For 10 crystals of space group P-43m, the table gives maximum zone-centre phonon frequency without LO shift, elastic constant C44, band gap and mean nearest-neighbour distance. Everything in it was computed with PBE in VASP.

| crystal | max. phonon at Γ, no LO shift (cm⁻¹) | C44 (GPa) | band gap (eV) | mean nearest-neighbour distance (Å) |
|---|---|---|---|---|
| SnC7 | 1149 | 207.33 | 1.423 | 1.72 |
| GaB3P4 | 698 | 126.34 | 0.402 | 2.06 |
| Hf3SnO8 | 695 | 31.43 | 3.813 | 2.07 |
| Mg4HfN4 | 658 | 71.73 | 2.288 | 2.12 |
| Al4P3N | 499 | 72.07 | 0.561 | 2.14 |
| NbAg3Se4 | 274 | 7.65 | 1.383 | 2.55 |
| NaAg3Cl4 | 190 | 4.79 | 1.855 | 2.63 |
| Si3Sn5 | 316 | 37.28 | 0.000 | 2.67 |
| NaSrIn3P4 | 346 | 11.46 | 0.267 | 2.68 |
| SrLi3AlTe4 | 363 | 8.19 | 1.428 | 2.79 |

There is a general tendency for the elastic constant C44 to be higher where the maximum zone-centre phonon frequency without LO shift is higher, with some exceptions. A case that breaks the pattern is Hf3SnO8. Its maximum zone-centre phonon frequency without LO shift is higher than that of Al4P3N (695 cm⁻¹ vs. 499 cm⁻¹), and still its elastic constant C44 is lower, 31.43 GPa against 72.07 GPa for Al4P3N.

A further case is SrLi3AlTe4 versus Si3Sn5: with 363 cm⁻¹ against 316 cm⁻¹, SrLi3AlTe4 has a higher maximum zone-centre phonon frequency without LO shift, but with 8.19 GPa against 37.28 GPa, its elastic constant C44 is lower. At the top end for elastic constant C44 is SnC7 with 207.33 GPa. At the bottom is NaAg3Cl4 with 4.79 GPa.